Below are the volume per atom and density of 8 crystals of the Cu3Au type. They were calculated, not measured. The method was PBE, and the program was GPAW. The mean atomic mass is not a result of the calculations. It follows from the formula.

| crystal | mean atomic mass (u) | volume per atom (Å³) | density (g/cm³) |
|---|---|---|---|
| K3Pb | 81 | 47.3 | 2.8 |
| SrCa3 | 52 | 45.2 | 1.9 |
| CaTl3 | 163 | 29.0 | 9.3 |
| Ga3Ge | 70 | 19.1 | 6.1 |
| LuPt3 | 190 | 17.1 | 18.5 |
| AgPt3 | 173 | 16.0 | 18.0 |
| AgIr3 | 171 | 15.1 | 18.8 |
| Cu3Rh | 73 | 12.7 | 9.6 |

No crystal in the table exceeds the volume per atom of K3Pb, which is 47.3 Å³. None falls below that of Cu3Rh, which is 12.7 Å³. Crystals with a higher density mostly have a smaller volume per atom. An exception appears with LuPt3 and Cu3Rh. With 18.5 g/cm³, LuPt3 has the higher density, while Cu3Rh has 9.6 g/cm³. The volume per atom of LuPt3, 17.1 Å³, is larger than the 12.7 Å³ of Cu3Rh. The mean atomic mass of LuPt3 is 190 u. For Cu3Rh it is 73 u. This difference outweighs the larger volume per atom of LuPt3. As a result, LuPt3 is denser than Cu3Rh.